The table lists density of states near the Fermi level and defect formation energy for 14 boron interstitials, calculated with PBE in Quantum ESPRESSO 7.5.

```
crystal     crystal structure                                                                      defect  DOS within 0.4 eV of the Fermi level (states/eV per atom)  defect formation energy (eV)
Ti                        hcp                                            B interstitial, cell of 37 atoms                                                       1.20                         −0.28
Ru                        hcp                                            B interstitial, cell of 37 atoms                                                       0.81                          1.10
Co3W               Cu3Au type                                            B interstitial, cell of 33 atoms                                                       0.79                          0.07
FePt                   P4/mmm   B interstitial, +1.6% biaxial strain in the (001) plane, cell of 33 atoms                                                       0.75                          0.65
TiZn2Ni2Au               P4mm                                            B interstitial, cell of 25 atoms                                                       0.62                          0.33
W2C                     P-31m                                            B interstitial, cell of 28 atoms                                                       0.52                          0.92
W                         bcc                                            B interstitial, cell of 33 atoms                                                       0.50                          2.21
HfWN2                   P-6m2                                            B interstitial, cell of 33 atoms                                                       0.41                          1.04
Hf4Al2CN                P-3m1                                            B interstitial, cell of 33 atoms                                                       0.35                          0.49
VWN2                 P6_3/mmc                                            B interstitial, cell of 33 atoms                                                       0.32                          3.84
Al12W                    Im-3                                            B interstitial, cell of 27 atoms                                                       0.30                          0.91
PdPtSi2                Pmc2_1                                            B interstitial, cell of 33 atoms                                                       0.29                          2.58
Nb8CN7                  P-3m1                                            B interstitial, cell of 33 atoms                                                       0.27                          5.25
TaNbN2                  P-3m1  B interstitial, +1.2% biaxial strain in the (0001) plane, cell of 33 atoms                                                       0.23                          3.75
```

A higher density of states near the Fermi level is mostly accompanied by a lower defect formation energy. The tendency does not hold for the B interstitial in Ru compared with the B interstitial in Hf4Al2CN. Although the density of states near the Fermi level of the B interstitial in Ru is higher (0.81 states/eV per atom against 0.35 states/eV per atom), its defect formation energy, 1.10 eV, is higher than the 0.49 eV of the B interstitial in Hf4Al2CN. The largest value of defect formation energy is found for the B interstitial in Nb8CN7, the smallest for the B interstitial in Ti. The two values are 5.25 eV and −0.28 eV. The defects are neutral. Their energies refer to atoms exchanged with the pure elements.